I ran 6 crystals that contain lithium through the unnamed code at the r2SCAN level. The table gives their minimum optical phonon frequency and volume per atom.

```
crystal     structure  min. optical phonon at Γ (cm⁻¹)  volume per atom (Å³)
Li2O     antifluorite                            459.3                   8.0
LiNbO3            R3c                            156.1                  10.6
LiTaO3            R3c                            144.8                  10.5
LiIO3            P6_3                             95.9                  13.4
LiNbS3            R3c                             85.2                  19.5
LiNbSe3           R3c                             51.5                  22.5
```

There is a rough inverse trend. A higher minimum optical phonon frequency mostly comes with a smaller volume per atom. Compare LiNbO3 with LiTaO3. LiNbO3 has a higher minimum optical phonon frequency (156.1 cm⁻¹ against 144.8 cm⁻¹). Its volume per atom, though, is larger: 10.6 Å³ against 10.5 Å³. In LiNbO3 10.6 Å³, LiNbS3 19.5 Å³, LiNbSe3 22.5 Å³, one element is replaced by the next one down its group. Each step raises the volume per atom. The volume per atom ranges from 8.0 Å³ for Li2O to 22.5 Å³ for LiNbSe3.